Here are 9 crystals that contain sodium with their band gap, volume per atom and effective electron mass. The values were calculated with PBE, using Quantum ESPRESSO. The mean atomic mass column did not need any calculation, since it comes straight from the chemical formula.

| crystal | band gap (eV) | volume per atom (Å³) | electron mass (mₑ) | mean atomic mass (u) |
|---|---|---|---|---|
| Na5LiF6 (P-3m1) | 6.18 | 12.3 | 0.618 | 19.66 |
| Na3TaH6O7 (R3) | 4.34 | 10.3 | 0.547 | 21.64 |
| NaBiO2 (C2/m) | 1.59 | 18.0 | 0.512 | 65.99 |
| Na2ZrAlBO6 (R3m) | 3.03 | 13.3 | 0.492 | 24.64 |
| Na7AgO4 (R-3m) | 0.94 | 21.0 | 0.443 | 27.73 |
| Na2TaNbO6 (P4/m) | 1.97 | 12.2 | 0.436 | 41.58 |
| Na4Br3F (Pm-3m) | 4.15 | 24.8 | 0.372 | 43.83 |
| NaBiSeS (Pmn2_1) | 0.92 | 25.3 | 0.316 | 85.75 |
| NaLi2Bi3S6 (C2/m) | 1.45 | 22.7 | 0.261 | 71.35 |

As a rough guide, the crystals whose mean atomic mass is higher are mostly the ones whose effective electron mass is smaller. Compare NaBiO2 with Na7AgO4: the mean atomic mass is 65.99 u for NaBiO2 and 27.73 u for Na7AgO4, so NaBiO2 has the higher mean atomic mass. Even so, its effective electron mass of 0.512 mₑ is larger than the 0.443 mₑ of Na7AgO4. The 3 crystals that contain bismuth have a mean effective electron mass of 0.363 mₑ, the others one of 0.485 mₑ.